The table below summarises the effective electron mass, density and effective hole mass of 7 crystals of space group R3 that contain oxygen. All values were obtained from r2SCAN calculations performed in VASP 6.6.1.

```
crystal    electron mass (mₑ)  density (g/cm³)  hole mass (mₑ)
Li2SnTeO6                 0.5            5.736             2.5
Y2GaTlO6                  0.4            6.918             2.0
Zn2SiSnO6                 0.3            6.320             2.5
LuAl2InO6                 0.4            7.199             2.2
Al2SnPbO6                 0.6            7.243             1.8
Mg2TiGeO6                 1.6            4.445             1.6
TiPbBi2O6                 0.9            8.547             0.9
```

On the whole, the data show an inverse tendency, with a smaller effective hole mass mostly found alongside a larger effective electron mass. Comparing Li2SnTeO6 with Y2GaTlO6 illustrates a departure from the trend. With an effective electron mass of 0.5 mₑ against 0.4 mₑ, Li2SnTeO6 might be expected to follow the pattern, yet its effective hole mass of 2.5 mₑ is larger than the 2.0 mₑ found for Y2GaTlO6. Among the 3 crystals that contain tin, the mean effective hole mass is 2.3 mₑ. The remaining crystals have a mean of 1.7 mₑ. It should be borne in mind that such calculations cannot show whether every crystal considered here can be made, and some are purely hypothetical.